# Calculated gap between filled and empty levels and substitution energy of bismuth-doped crystals

The table below lists the gap between filled and empty levels and substitution energy of 12 bismuth-doped crystals, as calculated with HSE06 in VASP.

<table>
<tr><th>crystal</th><th>crystal structure</th><th>defect</th><th>gap between filled and empty levels (eV)</th><th>substitution energy (eV)</th></tr>
<tr><td>Mg8SiGe3</td><td>Pm-3m</td><td>Bi-doped, cell of 24 atoms</td><td>0.000</td><td>0.6</td></tr>
<tr><td>Mg2Si2AsP3</td><td>C2</td><td>Bi-doped, cell of 64 atoms</td><td>1.770</td><td>1.5</td></tr>
<tr><td>AlAs</td><td>zinc blende</td><td>Bi-doped, cell of 54 atoms</td><td>2.007</td><td>1.7</td></tr>
<tr><td>MgTe</td><td>R3m</td><td>Bi-doped, cell of 42 atoms</td><td>0.894</td><td>2.9</td></tr>
<tr><td>ScTaO4</td><td>P2/c</td><td>Bi-doped, cell of 24 atoms</td><td>3.977</td><td>8.3</td></tr>
<tr><td>TaNO</td><td>C2/m</td><td>Bi-doped, cell of 48 atoms</td><td>2.465</td><td>7.7</td></tr>
<tr><td>MgGeN2</td><td>Pna2_1</td><td>Bi-doped, cell of 32 atoms</td><td>0.980</td><td>4.7</td></tr>
<tr><td>TiO2</td><td>I4_1/amd</td><td>Bi-doped, cell of 30 atoms</td><td>0.924</td><td>8.5</td></tr>
<tr><td>MgSiO3</td><td>C2/c</td><td>Bi-doped, cell of 40 atoms</td><td>1.596</td><td>8.2</td></tr>
<tr><td>Ta2O5</td><td>C2/c</td><td>Bi-doped, cell of 28 atoms</td><td>3.246</td><td>8.4</td></tr>
<tr><td>In2Si2O7</td><td>C2/m</td><td>Bi-doped, cell of 33 atoms</td><td>4.466</td><td>1.4</td></tr>
<tr><td>GeSe2</td><td>I-42d</td><td>Bi-doped, cell of 48 atoms</td><td>1.350</td><td>1.3</td></tr>
</table>

Of the crystals listed, Bi-doped TiO2 has the highest substitution energy, at 8.5 eV, and Bi-doped Mg8SiGe3 the lowest substitution energy, at 0.6 eV. Within this set of crystals, the gap between filled and empty levels does not appear to depend on the substitution energy in any systematic way. For Bi-doped ScTaO4 and Bi-doped MgSiO3 the substitution energy is practically the same (8.3 eV and 8.2 eV), whereas the gap between filled and empty levels is not (3.977 eV and 1.596 eV). The 6 crystals that contain oxygen have a mean substitution energy of 7.1 eV, compared with 2.1 eV for the remainder.

All defects are taken to be neutral. Their energies are given for atoms exchanged with the pure elements.